The density, volume per atom and formation energy of crystals of space group Amm2

The following table summarises calculated density, volume per atom and formation energy for 16 crystals of space group Amm2, obtained with r2SCAN in VASP.

| crystal | density (g/cm³) | volume per atom (Å³) | formation energy (eV/atom) |
|---|---|---|---|
| Pd2Pt4Ge3 | 14.509 | 15.4 | −0.4592 |
| Zr2TiTaN2 | 8.398 | 14.5 | −1.3034 |
| ZrHfTiAlN | 7.452 | 16.0 | −1.0869 |
| HfGeO3 | 7.244 | 13.7 | −2.6225 |
| K2TaBiO6 | 6.824 | 13.7 | −2.0817 |
| Zr2TiNbN2 | 6.695 | 14.5 | −1.3229 |
| CaTi2PbO6 | 6.043 | 12.1 | −3.0039 |
| AlGaIn2AsN3 | 5.772 | 15.9 | −0.2393 |
| Cu4Hg2GeSnS8 | 5.553 | 20.6 | −0.3825 |
| Al2In4B2Sb7As | 5.385 | 28.2 | 0.0045 |
| AlIn3O4 | 5.382 | 16.8 | −1.8447 |
| Al2In4B2Sb3As5 | 5.281 | 25.0 | −0.1012 |
| AlGa3Sb4 | 5.175 | 29.0 | −0.2302 |
| Li8SnPbO8 | 4.434 | 10.6 | −1.9321 |
| Al10GaInAs12 | 4.025 | 23.3 | −0.5910 |
| NaLiTaNbSe6 | 3.744 | 34.5 | −0.8479 |

Sorting the crystals by formation energy reveals a general tendency for the volume per atom to be larger where the formation energy is higher. A counterexample is provided by AlGaIn2AsN3, whose formation energy of −0.2393 eV/atom is higher than the −0.8479 eV/atom of NaLiTaNbSe6, while its volume per atom of 15.9 Å³ is smaller than that of NaLiTaNbSe6, which is 34.5 Å³.